Comparing mean nearest-neighbour distance and shear modulus across crystals of space group Cmmm

We used UPET 0.3.1 with PET-MAD-S 1.6 to calculate the mean nearest-neighbour distance and shear modulus of 14 crystals of space group Cmmm. The table shows what came out.

| crystal | mean nearest-neighbour distance (Å) | shear modulus (GPa) |
|---|---|---|
| V5Al | 2.54 | 56.8 |
| TiGeO4 | 1.90 | 133.3 |
| TaW | 2.80 | 70.4 |
| InSbS2O2 | 2.19 | 40.5 |
| SiGeO4 | 1.80 | 180.2 |
| Al7Ru | 2.71 | 55.5 |
| Mo4C3 | 2.14 | 150.2 |
| WMo2O9 | 1.90 | 108.6 |
| Cd6Te5Se | 2.95 | 26.1 |
| Nb3Cu | 2.70 | 43.9 |
| CrW2O9 | 1.85 | 111.7 |
| AlRe2B2 | 2.11 | 153.8 |
| AgMo | 2.64 | 44.0 |
| Y2PF3 | 2.27 | 27.1 |

In general, the mean nearest-neighbour distance goes down as the shear modulus goes up, although not in every case. This does not hold for TaW and InSbS2O2, though: the shear modulus of TaW is higher (70.4 GPa compared with 40.5 GPa), yet its mean nearest-neighbour distance is larger than that of InSbS2O2 (2.80 Å compared with 2.19 Å). The same thing happens with Al7Ru and Y2PF3. Even though Al7Ru has the higher shear modulus, at 55.5 GPa versus 27.1 GPa, its mean nearest-neighbour distance is larger: 2.71 Å for Al7Ru and 2.27 Å for Y2PF3. Cd6Te5Se comes out with the largest mean nearest-neighbour distance in the table, 2.95 Å, while SiGeO4 has the smallest, 1.80 Å.